For 16 crystals of 5 elements, the minimum direct gaps given here were obtained from calculations with PBE, performed in SIESTA 5.4.2. The crystal structures used in these calculations had previously been relaxed with PBEsol. Unlike the other quantities, the mean atomic mass is determined by the formula alone and was not calculated.

```
crystal         structure  mean atomic mass (u)  minimum direct gap (eV)
Li16TaNbP8O            R3                  24.0                    1.908
MgZnAl3GaO8           R3m                  26.3                    4.052
SrLi2TaNbO7          I4mm                  40.6                    2.023
Sc4AlGaIn4N10          Pm                  43.8                    1.779
Y4Sc2GaInN8            Cm                  46.4                    0.892
Li2Ta3NbAg2O12         R3                  52.9                    2.058
BaSrHfTiO6          F-43m                  54.7                    2.480
BaSrHfTiO6           Pmmm                  54.7                    2.503
Ba3SrZr2Sn2O12       I4mm                  55.6                    2.307
BaSrZrHfO6          F-43m                  59.1                    3.399
BaSrZrHfO6           Pmmm                  59.1                    3.441
CsKInAgCl6         P4/nmm                  60.7                    0.963
BaSrHfSnO6          F-43m                  61.8                    4.034
HfTiSnPbO6          F-43m                  64.8                    2.104
ZnBeCd4Te4Se2        P3m1                  99.4                    0.524
ZnCd4HgTe4Se2        P3m1                 115.3                    0.172
```

The largest minimum direct gap in the table belongs to MgZnAl3GaO8, with 4.052 eV. The smallest minimum direct gap is that of ZnCd4HgTe4Se2, with 0.172 eV. In the present set, the mean atomic mass offers no clear indication of the minimum direct gap.

CsKInAgCl6 and BaSrHfSnO6 have nearly the same mean atomic mass, 60.7 u and 61.8 u, yet their minimum direct gaps differ clearly, at 0.963 eV and 4.034 eV. The 11 crystals that contain oxygen have a mean minimum direct gap of 2.755 eV, while the remaining crystals have a mean of 0.866 eV.